Crystals that contain hydrogen: calculated Young's modulus, c-axis thermal expansion coefficient at 300 K, elastic constant C12 and elastic constant C11

The Young's modulus, c-axis thermal expansion coefficient at 300 K, elastic constant C12 and elastic constant C11 of 13 crystals that contain hydrogen were obtained from PBEsol calculations performed with VASP and are collected in the table.

| crystal | structure | Young's modulus (GPa) | c-axis thermal expansion coefficient at 300 K (×10⁻⁶/K) | C12 (GPa) | C11 (GPa) |
|---|---|---|---|---|---|
| CaAlSiH | P3m1 | 98.8 | 28.75 | 52.31 | 157 |
| CaGaSiH | P3m1 | 108.4 | 24.92 | 45.71 | 164 |
| SrAlSiH | P3m1 | 102.7 | 24.98 | 42.33 | 152 |
| CaGaGeH | P3m1 | 102.7 | 24.37 | 41.49 | 150 |
| CaGeBH | P3m1 | 159.1 | 14.13 | 36.61 | 217 |
| CaGaSnH | P3m1 | 80.3 | 21.60 | 36.43 | 119 |
| BaAlSiH | P3m1 | 98.7 | 20.76 | 33.46 | 137 |
| SrGaGeH | P3m1 | 100.3 | 22.64 | 32.91 | 142 |
| BaAlGeH | P3m1 | 95.2 | 20.38 | 29.78 | 130 |
| SrGaSnH | P3m1 | 80.8 | 22.16 | 29.25 | 117 |
| BaGaSiH | P3m1 | 100.2 | 19.14 | 26.03 | 135 |
| BaGaGeH | P3m1 | 92.5 | 18.74 | 22.72 | 123 |
| LiHF2 | R-3m | 52.1 | 10.34 | 22.35 | 73 |

The largest c-axis thermal expansion coefficient at 300 K in the table is found for CaAlSiH (28.75 ×10⁻⁶/K), and the smallest for LiHF2 (10.34 ×10⁻⁶/K). A tendency is observed for the c-axis thermal expansion coefficient at 300 K to be larger where the elastic constant C12 is higher. Not every pair fits. For CaGeBH the elastic constant C12 is 36.61 GPa and the c-axis thermal expansion coefficient at 300 K is 14.13 ×10⁻⁶/K. For SrGaSnH they are 29.25 GPa and 22.16 ×10⁻⁶/K. The c-axis thermal expansion coefficient at 300 K of CaGeBH is smaller, although its elastic constant C12 is higher. Along the series CaGaGeH 24.37 ×10⁻⁶/K, SrGaGeH 22.64 ×10⁻⁶/K, BaGaGeH 18.74 ×10⁻⁶/K, obtained by replacing one element with its heavier group homologues, a steady fall in the c-axis thermal expansion coefficient at 300 K is observed.